For 14 crystals that contain phosphorus, the density, volume per atom and formation energy were calculated with PBEsol using VASP 6.6.1, and the results are collected in the table below.

<table>
<tr><th>crystal</th><th>structure</th><th>density (g/cm³)</th><th>volume per atom (Å³)</th><th>formation energy (eV/atom)</th></tr>
<tr><td>W3P</td><td>I-42m</td><td>16.8</td><td>14.431</td><td>-0.186</td></tr>
<tr><td>Ga3SbPN</td><td>Cm</td><td>5.5</td><td>18.938</td><td>-0.160</td></tr>
<tr><td>GaIn2Sb2P</td><td>Imm2</td><td>5.4</td><td>29.317</td><td>-0.084</td></tr>
<tr><td>GaIn5Sb3As2P</td><td>Pm</td><td>5.5</td><td>29.860</td><td>-0.108</td></tr>
<tr><td>In3Sb2P</td><td>I-4m2</td><td>5.5</td><td>31.331</td><td>-0.077</td></tr>
<tr><td>AgBiPI</td><td>R3m</td><td>7.7</td><td>25.711</td><td>-0.089</td></tr>
<tr><td>In4BAs2P3</td><td>R3m</td><td>5.0</td><td>23.735</td><td>0.071</td></tr>
<tr><td>CdPbAsP</td><td>P-4</td><td>6.3</td><td>27.979</td><td>0.101</td></tr>
<tr><td>Al3Ga3Sb2As3P</td><td>Cm</td><td>4.5</td><td>24.184</td><td>-0.288</td></tr>
<tr><td>Al3GaAs2P2</td><td>Pm</td><td>3.5</td><td>21.587</td><td>-0.452</td></tr>
<tr><td>Al3GaAs2P2</td><td>P-4m2</td><td>3.5</td><td>21.579</td><td>-0.452</td></tr>
<tr><td>AlGa2InP4</td><td>Cm</td><td>3.9</td><td>21.435</td><td>-0.369</td></tr>
<tr><td>BaLi2MgP2O8</td><td>P-3</td><td>3.9</td><td>11.100</td><td>-2.727</td></tr>
<tr><td>Cd2P3Cl</td><td>C2/c</td><td>4.5</td><td>21.951</td><td>-0.365</td></tr>
</table>

There is a general tendency for the formation energy to rise with the volume per atom: a larger volume per atom mostly goes with a higher formation energy. GaIn5Sb3As2P and In4BAs2P3 go against this tendency. The volume per atom is larger for GaIn5Sb3As2P (29.860 Å³) than for In4BAs2P3 (23.735 Å³), whereas the formation energy of GaIn5Sb3As2P, -0.108 eV/atom, is lower than that of In4BAs2P3, 0.071 eV/atom. Of the crystals in the table, In3Sb2P has the largest volume per atom (31.331 Å³) and BaLi2MgP2O8 the smallest volume per atom (11.100 Å³). The mean volume per atom is 27.136 Å³ among the 5 crystals that contain indium and 20.829 Å³ among the remainder.